GPAW 26.7.0 calculations at the r2SCAN+D3(BJ) level supplied the densities of states near the Fermi level of the 12 crystals of two elements collected here. All geometries had first been relaxed with PBEsol, a different method from the one used here. Unlike the other columns, the mean atomic mass comes straight from the formula rather than from the calculations.

```
crystal             DOS within 0.2 eV of the Fermi level (states/eV per atom)  mean atomic mass (u)
CaBi2 (Cmcm)                                                            0.340                 152.7
BiAs (zinc blende)                                                      0.429                 142.0
MgIn3 (Cu3Au type)                                                      0.350                  92.2
Ge3Sn (P-4m2)                                                           0.026                  84.1
Cu3Sn (Pmmn)                                                            0.254                  77.3
SrGa4 (I4/mmm)                                                          0.176                  73.3
Cu3Se2 (P-42_1m)                                                        0.818                  69.7
Ge3C (P3m1)                                                             0.142                  57.5
Al2Ga (C2/c)                                                            0.358                  41.2
Al2Cu (I4/mcm)                                                          0.320                  39.2
Al2Cu (Immm)                                                            0.324                  39.2
Li3Al2 (R-3m)                                                           0.184                  15.0
```

In this table, mean atomic mass and density of states near the Fermi level show no clear relation. Among the 4 crystals that contain copper, the mean density of states near the Fermi level is 0.429 states/eV per atom, compared with 0.251 states/eV per atom among the others. The highest density of states near the Fermi level in the table belongs to Cu3Se2, at 0.818 states/eV per atom, and the lowest density of states near the Fermi level to Ge3Sn, at 0.026 states/eV per atom.